### Calculated outward shift of the neighbours and maximum shift of a host atom of silicon vacancies

For this exercise we take 11 silicon vacancies and tabulate their outward shift of the neighbours and maximum shift of a host atom. Every value was calculated with PBE, using GPAW.

```
crystal   crystal structure                                                defect  mean outward shift of neighbours (Å)  max. shift of a host atom (Å)
SnGeSiC                 R3m                          Si vacancy, cell of 27 atoms                                 -0.01                           0.45
SiGe7                    Cm                          Si vacancy, cell of 31 atoms                                 -0.10                           0.41
SiAs2                  Pa-3                          Si vacancy, cell of 23 atoms                                 -0.11                           0.12
SiGe                   Pmm2  Si vacancy (next to 3 Ge and 1 Si), cell of 31 atoms                                 -0.16                           0.21
Si4Ge3                   Cm            Si vacancy (site 2 of 8), cell of 27 atoms                                 -0.19                           0.28
Si6Ge5Sn                 Cm            Si vacancy (site 3 of 6), cell of 23 atoms                                 -0.24                           0.50
Si3Ge4Sn               P3m1            Si vacancy (site 1 of 6), cell of 47 atoms                                 -0.26                           0.31
Si3Ge2                   Cm            Si vacancy (site 1 of 6), cell of 29 atoms                                 -0.29                           0.51
Si3GeC2                  C2   Si vacancy (next to 3 C and 1 Ge), cell of 35 atoms                                 -0.43                           1.89
Si7Ge3                   Cm            Si vacancy (site 1 of 7), cell of 29 atoms                                 -0.45                           1.10
SiGeS4                  I-4                          Si vacancy, cell of 29 atoms                                 -0.53                           0.93
```

As a general tendency, where the maximum shift of a host atom is larger, the outward shift of the neighbours is smaller. Compare the Si vacancy in SnGeSiC with the Si vacancy in SiGe. The maximum shift of a host atom of the Si vacancy in SnGeSiC is larger (0.45 Å against 0.21 Å), while its outward shift of the neighbours is larger (-0.01 Å against -0.16 Å).